Computed minimum optical phonon frequency, formation energy and maximum zone-centre phonon frequency without LO shift of crystals of space group P-4m2 that contain arsenic

This entry records minimum optical phonon frequency, formation energy and maximum zone-centre phonon frequency without LO shift of 8 crystals of space group P-4m2 that contain arsenic. The values were calculated with r2SCAN, using GPAW.

| crystal | min. optical phonon at Γ (cm⁻¹) | formation energy (eV/atom) | max. phonon at Γ, no LO shift (cm⁻¹) |
|---|---|---|---|
| Al2AsP | 130.8 | -0.69 | 416 |
| GaAlAs2 | 93.8 | -0.54 | 375 |
| Al4As3P | 90.1 | -0.66 | 438 |
| AlInAs2 | 76.0 | -0.50 | 353 |
| GaInAs2 | 63.2 | -0.41 | 248 |
| AlSbAs2 | 52.0 | -0.01 | 318 |
| AlGaIn2As4 | 51.3 | -0.45 | 361 |
| AlInSbAs | 45.9 | -0.34 | 341 |

A tendency showed between maximum zone-centre phonon frequency without LO shift and formation energy: as one rose, the other mostly fell. The comparison of Al4As3P with Al2AsP ran the other way. With 438 cm⁻¹ against 416 cm⁻¹, Al4As3P had the higher maximum zone-centre phonon frequency without LO shift, yet its formation energy of -0.66 eV/atom was higher than the -0.69 eV/atom of Al2AsP. In formation energy, the table spanned -0.69 eV/atom (Al2AsP) to -0.01 eV/atom (AlSbAs2).